**Values of maximum zone-centre phonon frequency without LO shift and mean nearest-neighbour distance in crystals of space group C222**

We computed the maximum zone-centre phonon frequency without LO shift and mean nearest-neighbour distance of 17 crystals of space group C222 at the PET-OMat-S level in UPET 0.3.1, and the table gathers the values.

| crystal | max. phonon at Γ, no LO shift (cm⁻¹) | mean nearest-neighbour distance (Å) |
|---|---|---|
| HfV3O8 | 767.10 | 1.95 |
| ZrHf3O8 | 784.97 | 2.07 |
| Ga6AsP5 | 362.03 | 2.39 |
| Si2Ge3Sn | 372.17 | 2.48 |
| Si11Sn | 347.78 | 2.49 |
| TiAl8Ni3 | 443.54 | 2.51 |
| Ti2NiSi3 | 401.97 | 2.51 |
| Nb2CrSi6 | 433.76 | 2.52 |
| Ti2PdSi3 | 391.23 | 2.57 |
| TiNbSi3Ge | 391.48 | 2.58 |
| HfNb2Si6 | 381.51 | 2.60 |
| Zr3TaSi8 | 374.45 | 2.62 |
| Ti2TaAl6 | 335.00 | 2.72 |
| Na2Zn3GeAs4 | 234.02 | 2.72 |
| Mg3Te2Se | 301.79 | 2.74 |
| NiAuSn8 | 166.39 | 2.76 |
| Cr2MoPb6 | 126.15 | 3.01 |

The mean nearest-neighbour distance is largest for Cr2MoPb6 (3.01 Å) and smallest for HfV3O8 (1.95 Å). On the whole, the maximum zone-centre phonon frequency without LO shift falls as the mean nearest-neighbour distance rises. The trend does not hold for Nb2CrSi6 and Ga6AsP5. Although the mean nearest-neighbour distance of Nb2CrSi6 is larger (2.52 Å versus 2.39 Å), its maximum zone-centre phonon frequency without LO shift (433.76 cm⁻¹) is higher than that of Ga6AsP5 (362.03 cm⁻¹).